I used UPET with PET-OMat-S to calculate the lattice parameter b and lattice parameter a of 9 crystals of space group Fmm2 that contain sulfur, and the table lists the results.

```
crystal        b (Å)    a (Å)
Na3SbSe2S2    10.848  10.0194
Cs4Ge3S3      10.495   9.1552
Ca2Zr2S3O3    10.347   8.7955
Cs4Sn3S3      10.229  10.0064
Ca2Ti2S3O3     9.981   8.1376
GaAgHg2Se2S2   8.537   8.4784
ZnCd3Se2S2     8.443   8.3875
MgZnCd2Se2S2   8.367   8.3030
MnCu2SnSe2S2   7.984   7.9888
```

At 10.848 Å, the lattice parameter b of Na3SbSe2S2 is the largest in the set. The smallest lattice parameter b belongs to MnCu2SnSe2S2, with 7.984 Å. As a tendency, the lattice parameter a and the lattice parameter b rise together: the crystals whose lattice parameter a is larger are mostly those whose lattice parameter b is larger. Compared with Ca2Ti2S3O3, ZnCd3Se2S2 has a larger lattice parameter a, 8.3875 Å against 8.1376 Å. Its lattice parameter b, however, is smaller: 8.443 Å for ZnCd3Se2S2 and 9.981 Å for Ca2Ti2S3O3. Crystals that contain selenium, of which there are 5, average 8.836 Å in lattice parameter b, while the others average 10.263 Å.

Whether each of these crystals can actually be made is not shown by such calculations. Some are known only on paper.